Calculated bulk modulus, elastic constant C11 and minimum optical phonon frequency of crystals of space group P4/mmm

We calculated the bulk modulus, elastic constant C11 and minimum optical phonon frequency of 10 crystals of space group P4/mmm with MACE-MPA-0, using MACE, and collect the results in the table below. The mean atomic mass listed in the table is not a calculated quantity but follows directly from the chemical formula.

| crystal | bulk modulus (GPa) | C11 (GPa) | min. optical phonon at Γ (cm⁻¹) | mean atomic mass (u) |
|---|---|---|---|---|
| LiLaTi2O6 | 190 | 331 | −231.05 | 34 |
| YAlN2 | 169 | 343 | −346.24 | 36 |
| Ti2NbMoN4 | 261 | 418 | −72.36 | 43 |
| YGaN2 | 158 | 310 | −250.88 | 47 |
| TiVGe2 | 128 | 190 | 47.15 | 61 |
| MgZr2As3Cl | 66 | 122 | 17.61 | 67 |
| InCu6Sn | 111 | 147 | 81.94 | 77 |
| CoNi9Pt2 | 219 | 304 | 83.63 | 81 |
| Y2ZnRh | 79 | 125 | 80.72 | 87 |
| Al2PtIr | 242 | 388 | 45.84 | 110 |

With an elastic constant C11 of 418 GPa, Ti2NbMoN4 stands at the upper end of the range, while MgZr2As3Cl, at 122 GPa, marks the lower end. A higher elastic constant C11 is, for most of the crystals, accompanied by a higher bulk modulus. This trend is not without exceptions. YAlN2 has a higher elastic constant C11 than CoNi9Pt2 (343 GPa against 304 GPa), yet its bulk modulus is lower (169 GPa against 219 GPa). For the 3 crystals that contain nitrogen, we obtain a mean elastic constant C11 of 357 GPa, while the rest average 230 GPa. As is customary, the table gives imaginary phonon frequencies with a negative sign, and each of them signals that the structure in this form is unstable. Whether all of these crystals can actually be made is not something these calculations can show, and some are known only on paper.